The table below gives the mean nearest-neighbour distance and net spin moment per atom of 8 single layers, calculated with PBEsol+U in VASP.

| crystal | mean nearest-neighbour distance (Å) | net moment per atom (μB) |
|---|---|---|
| CrClO | 2.1063 | 1.000 |
| MnCdCl4 | 2.5587 | 0.833 |
| NiI2 | 2.7174 | 0.667 |
| NiBr2 | 2.5204 | 0.667 |
| CrGaS2Cl2 | 2.3854 | 0.500 |
| CrGaS2Br2 | 2.4482 | 0.500 |
| CrGaS2I2 | 2.5345 | 0.500 |
| VS2 | 2.3681 | 0.333 |

In this table, the mean nearest-neighbour distance and the net spin moment per atom show no clear relation to each other. At 1.000 μB, the net spin moment per atom of CrClO is the largest in the set. At the other end is VS2, with 0.333 μB.